# Crystals that contain germanium: minimum optical phonon frequency and maximum zone-centre phonon frequency without LO shift

Calculations with optB88-vdW in VASP gave the minimum optical phonon frequency and maximum zone-centre phonon frequency without LO shift of 9 crystals that contain germanium, which are collected in this table. The mean atomic mass was obtained from the formula of each crystal, not from the calculations.

\begin{tabular}{lrrrr}
\hline
crystal & structure & min. optical phonon at Γ (cm⁻¹) & max. phonon at Γ, no LO shift (cm⁻¹) & mean atomic mass (u) \\
\hline
WSiGe & I4mm & 169.0 & 352.9 & 94.85 \\
NbGe2 & I4/mmm & 145.9 & 207.5 & 79.39 \\
GePbC2 & P-4m2 & 129.7 & 606.3 & 75.96 \\
Ru4Si3Ge & R3 & 141.2 & 422.3 & 70.15 \\
CoGe2 & fluorite & 165.8 & 201.4 & 68.06 \\
Si2Ge3Sn & Imm2 & 61.7 & 381.1 & 65.46 \\
SiGe & wurtzite & 67.6 & 396.0 & 50.36 \\
Si3Ge & P-6m2 & 67.2 & 480.6 & 39.22 \\
GeCO4 & I-4 & 200.6 & 951.4 & 24.77 \\
\hline
\end{tabular}

Sorting the crystals by minimum optical phonon frequency did not bring the mean atomic masses into any clear order.